## Table of Fermi velocity and elastic constant C33 for crystals of two elements

This table gives calculated Fermi velocity and elastic constant C33 for 9 crystals of two elements. The method is WC, and the calculations were done in SIESTA 5.4.2.

| crystal | mean Fermi velocity (×10⁵ m/s) | C33 (GPa) |
|---|---|---|
| Al2In (CdI2 type) | 13.2 | 78.6 |
| Cd2Rh (P4/mmm) | 7.7 | 186.3 |
| MgPd (P4/mmm) | 7.7 | 115.1 |
| LiPd (WC type) | 7.6 | 138.7 |
| NbSi2 (I4/mmm) | 6.8 | 400.9 |
| TiAl (P4/mmm) | 3.6 | 177.9 |
| TiIn (P4/mmm) | 3.6 | 153.5 |
| TiCu3 (Fm-3m) | 3.3 | 207.3 |
| ZrN (WC type) | 3.2 | 649.0 |

There is a broad trend in the table. A higher Fermi velocity tends to go with a lower elastic constant C33, though not in every case. Compare Cd2Rh with TiIn. With 7.7 ×10⁵ m/s against 3.6 ×10⁵ m/s, Cd2Rh has the higher Fermi velocity. Its elastic constant C33, however, is higher, at 186.3 GPa against 153.5 GPa. At one end of the elastic constant C33 column stands ZrN with 649.0 GPa. At the other end stands Al2In with 78.6 GPa.